For each of 14 point defects in crystals that contain nickel, the table gives the outward shift of the neighbours and defect formation energy as calculated with PBEsol in VASP 6.6.1.

```
crystal     crystal structure                                              defect  mean outward shift of neighbours (Å)  defect formation energy (eV)
TlNi2S2                I4/mmm                  Ni-on-S antisite, cell of 25 atoms                                  -0.3                         2.310
FeCo2Ni4Pt              P-4m2                        Pt vacancy, cell of 31 atoms                                  -0.1                         2.183
NiPdSi4                  R-3m  Ni-on-Si antisite (10-fold site), cell of 24 atoms                                   0.0                        -0.574
ScNiSb           half-Heusler                        Ni vacancy, cell of 23 atoms                                   0.0                         1.220
CoNiSi4                  R-3m                 Co-on-Ni antisite, cell of 24 atoms                                   0.0                        -0.321
Ta2CoNiSi2                R3m                 Co-on-Ni antisite, cell of 24 atoms                                   0.0                        -0.943
CoNiPt                   P3m1                        Ni vacancy, cell of 26 atoms                                   0.0                         1.721
NiSe2                    Pa-3                 Ni-on-Se antisite, cell of 24 atoms                                   0.0                         1.139
TaNi5                   F-43m         Ni vacancy (16-fold site), cell of 23 atoms                                   0.0                         2.169
MnInNi2               Heusler                        Mn vacancy, cell of 31 atoms                                   0.0                         1.471
CoNi3Si8                Pm-3m                 Si-on-Ni antisite, cell of 24 atoms                                   0.1                         3.264
CaNi2             cubic Laves                        Ni vacancy, cell of 23 atoms                                   0.1                         1.192
Ni3TeO6                    R3          Ni vacancy (site 2 of 3), cell of 39 atoms                                   0.1                         1.383
Co3NiSi8                Pm-3m                 Si-on-Co antisite, cell of 24 atoms                                   0.1                         3.078
```

Of the crystals listed, the Si-on-Ni antisite in CoNi3Si8 has the highest defect formation energy (3.264 eV) and the Co-on-Ni antisite in Ta2CoNiSi2 the lowest (-0.943 eV). The data show no systematic dependence of defect formation energy on outward shift of the neighbours.

Defects: neutral. Reference for exchanged atoms: the pure elements.